### Calculated outward shift of the neighbours and maximum shift of a host atom of point defects in crystals that contain cadmium

Below are 9 point defects in crystals that contain cadmium with their outward shift of the neighbours and maximum shift of a host atom. The values come from calculations with PET-MAD-S 1.6, run in UPET.

```
crystal      crystal structure                                                                        defect  mean outward shift of neighbours (Å)  max. shift of a host atom (Å)
CdPb3Te2Se2               R-3m                                           Te-on-Se antisite, cell of 32 atoms                                 0.094                          0.128
CdHg2Te3                    C2  Cd-on-Hg antisite, −1.2% biaxial strain in the (001) plane, cell of 24 atoms                                -0.002                          0.133
Cd5HgTeSe5                P3m1                             Te-on-Se antisite (site 5 of 5), cell of 36 atoms                                 0.131                          0.133
CdAuSn2                  P-3m1                                           Au-on-Cd antisite, cell of 36 atoms                                -0.085                          0.143
CdAuSb            half-Heusler                                                  Sb vacancy, cell of 23 atoms                                 0.068                          0.183
CdHg3Se4                 P-42m         Cd vacancy, −0.5% biaxial strain in the (001) plane, cell of 31 atoms                                -0.268                          0.270
Cd2HgTeS2                 P3m1                           Cd vacancy (next to 1 S and 3 Te), cell of 23 atoms                                -0.291                          0.317
CdSnSb2                    R3m                          Sb vacancy (next to 1 Cd and 3 Sn), cell of 27 atoms                                -0.234                          0.423
ZnCd5Hg2Se8                 Cm                                    Se vacancy (site 1 of 8), cell of 31 atoms                                -0.073                          1.234
```

- The maximum shift of a host atom and the outward shift of the neighbours tend to move in opposite directions. A larger maximum shift of a host atom mostly goes with a smaller outward shift of the neighbours.
- The tendency does not hold for the Se vacancy in ZnCd5Hg2Se8 and the Cd vacancy in CdHg3Se4. The maximum shift of a host atom of the Se vacancy in ZnCd5Hg2Se8 is larger (1.234 Å, against 0.270 Å for the Cd vacancy in CdHg3Se4). Its outward shift of the neighbours is larger (-0.073 Å, against -0.268 Å).
- The outward shift of the neighbours ranges from -0.291 Å for the Cd vacancy in Cd2HgTeS2 to 0.131 Å for the Te-on-Se antisite in Cd5HgTeSe5.